The table below gives the gap between filled and empty levels and outward shift of the neighbours of 8 point defects in crystals that contain platinum, all calculated with PBE+D3(BJ) in VASP 6.6.1.

| crystal | crystal structure | defect | gap between filled and empty levels (eV) | mean outward shift of neighbours (Å) |
|---|---|---|---|---|
| HfPtS4 | C2/m | Pt vacancy, cell of 35 atoms | 0.0 | 0.08 |
| PtSnSe2S2 | Pm | Se vacancy (site 2 of 4), cell of 23 atoms | 0.2 | -0.03 |
| PtSnS4 | P3m1 | Pt vacancy, cell of 23 atoms | 0.2 | 0.14 |
| PtSn3Se8 | P2/m | Se vacancy (site 3 of 4), cell of 23 atoms | 0.3 | 0.02 |
| PtSnSeS3 | P3m1 | Se vacancy, cell of 23 atoms | 0.5 | -0.02 |
| HfPtSe2S2 | Pm | S-on-Pt antisite, cell of 24 atoms | 0.5 | 0.01 |
| PtSn2S6 | P-3m1 | S-on-Sn antisite, cell of 36 atoms | 0.6 | -0.09 |
| PtSn3S8 | C2/m | Pt-on-Sn antisite (site 1 of 2), cell of 24 atoms | 1.0 | -0.17 |

On the whole, crystals with a larger gap between filled and empty levels have a smaller outward shift of the neighbours, though not without exceptions. Take the S-on-Pt antisite in HfPtSe2S2 and the Se vacancy in PtSnSe2S2, which do not fit: the gap between filled and empty levels of the S-on-Pt antisite in HfPtSe2S2 is larger (0.5 eV, against 0.2 eV for the Se vacancy in PtSnSe2S2), whilst its outward shift of the neighbours is larger (0.01 Å, against -0.03 Å). The Pt-on-Sn antisite in PtSn3S8 has the largest gap between filled and empty levels in the table, at 1.0 eV, and the Pt vacancy in HfPtS4 the smallest, at 0.0 eV.